**Crystals of two elements: Young's modulus, elastic constant C12, basal-plane Drude plasma energy and elastic constant C11**

This page collects Young's modulus, elastic constant C12, basal-plane Drude plasma energy and elastic constant C11 for 9 crystals of two elements. All values come from r2SCAN calculations in the unnamed plane-wave code.

```
crystal  structure  Young's modulus (GPa)  C12 (GPa)  basal-plane Drude plasma energy (eV)  C11 (GPa)
TiGa        P4/mmm                  197.5         71                                   5.3     216.22
TiW2     CdI2 type                  234.4        192                                   5.9     349.41
LuB2        P6/mmm                  411.6         45                                   5.9     442.30
TiMo2       I4/mmm                  237.9         96                                   6.9     410.16
TaMo2        P-3m1                  265.7        174                                   7.3     385.62
AuSn     NiAs type                   63.0         79                                   7.7     108.38
AlRu     CsCl type                  302.1        157                                   8.0     350.49
Re2W3         R-3m                  440.9        248                                   8.0     581.73
Al3Ag       P4/mmm                  122.5         57                                  10.1     186.36
```

The table places Al3Ag at one end of the basal-plane Drude plasma energy range, with 10.1 eV, and TiGa at the other, with 5.3 eV. We find no clear link between basal-plane Drude plasma energy and elastic constant C12 in these data. Averaging the basal-plane Drude plasma energy gives 6.0 eV over the 3 crystals that contain titanium and 7.8 eV over the others.